## Point defects in crystals that contain arsenic: maximum shift of a host atom and outward shift of the neighbours

Below are maximum shift of a host atom and outward shift of the neighbours of 14 point defects in crystals that contain arsenic. None of the values is measured. They were computed in tblite with GFN1-xTB.

```
crystal	crystal structure	defect	max. shift of a host atom (Å)	mean outward shift of neighbours (Å)
Al2GaAsP2	Cm	Ga-on-Al antisite (site 2 of 4), cell of 24 atoms	0.064	0.060
Ga5As3P2	R3m	Ga-on-P antisite (site 2 of 2), cell of 30 atoms	0.399	0.042
Ga4SbAs3	P-43m	As vacancy, cell of 31 atoms	0.631	-0.467
Ga6SbAs5	Cm	Sb-on-As antisite (site 3 of 5), cell of 24 atoms	0.145	0.123
Ga4As3N	P-43m	Ga vacancy, cell of 31 atoms	0.331	0.331
Ga5InAsP5	P3m1	As-on-In antisite, cell of 48 atoms	0.166	-0.045
Al4SbAs2P	R3m	As vacancy (site 1 of 2), cell of 31 atoms	0.668	-0.542
Al3Ga2AsP4	R3m	Ga vacancy (next to 3 As and 1 P), cell of 29 atoms	0.202	-0.183
Al2GaAs2P	P3m1	As-on-Al antisite (next to 3 As and 1 P), cell of 24 atoms	0.287	0.199
GaAs	Pa-3	Ga vacancy, cell of 31 atoms	0.490	0.088
Ga2AsP	R3m	P-on-Ga antisite (next to 1 As and 3 P), cell of 28 atoms	0.265	-0.028
InAs	wurtzite	As-on-In antisite, −3% biaxial strain in the (0001) plane, cell of 36 atoms	0.556	-0.034
In2AsP	P-4m2	In-on-P antisite, cell of 32 atoms	0.299	0.212
In3As2P	I-4m2	In-on-P antisite, −1.5% biaxial strain in the (001) plane, cell of 30 atoms	0.425	0.219
```

For outward shift of the neighbours, the Ga vacancy in Ga4As3N leads with 0.331 Å. The As vacancy in Al4SbAs2P comes last with -0.542 Å. Knowing the maximum shift of a host atom of a crystal here says little about its outward shift of the neighbours. Mean outward shift of the neighbours: -0.295 Å for the 3 crystals that contain antimony, 0.078 Å for all others.